**Poisson's ratio, linear thermal expansion coefficient at 300 K and shear modulus for elemental crystals**

This table holds calculated Poisson's ratio, linear thermal expansion coefficient at 300 K and shear modulus of 13 elemental crystals. Method: PET-OMAD-S, program: UPET.

| crystal | Poisson's ratio | linear thermal expansion at 300 K (×10⁻⁶/K) | shear modulus (GPa) |
|---|---|---|---|
| Pb (hcp) | 0.41 | 34.9 | 8 |
| Sr (hcp) | 0.28 | 23.2 | 6 |
| Ba (hcp) | 0.23 | 22.2 | 4 |
| Ba (fcc) | 0.20 | 21.8 | 5 |
| Ga (Cmce) | 0.30 | 20.8 | 26 |
| Ag (P6_3/mmc) | 0.33 | 17.8 | 44 |
| Au (P6_3/mmc) | 0.44 | 16.3 | 22 |
| Be (hcp) | 0.09 | 12.8 | 134 |
| Ag (hcp) | 0.34 | 12.4 | 41 |
| Pd (R-3m) | 0.42 | 11.2 | 32 |
| Ir (hcp) | 0.29 | 8.1 | 179 |
| Rh (R-3m) | 0.27 | 7.7 | 154 |
| Te (P3_121) | 0.18 | 0.8 | 27 |

Crystals with a larger linear thermal expansion coefficient at 300 K mostly have a lower shear modulus. An exception: Be has a larger linear thermal expansion coefficient at 300 K than Te (12.8 ×10⁻⁶/K against 0.8 ×10⁻⁶/K), while its shear modulus is higher (134 GPa against 27 GPa). Pb is also an exception. Its linear thermal expansion coefficient at 300 K is larger than that of Ba (hcp) (34.9 ×10⁻⁶/K against 22.2 ×10⁻⁶/K), yet its shear modulus is higher (8 GPa against 4 GPa). The largest linear thermal expansion coefficient at 300 K belongs to Pb (34.9 ×10⁻⁶/K), the smallest to Te (0.8 ×10⁻⁶/K).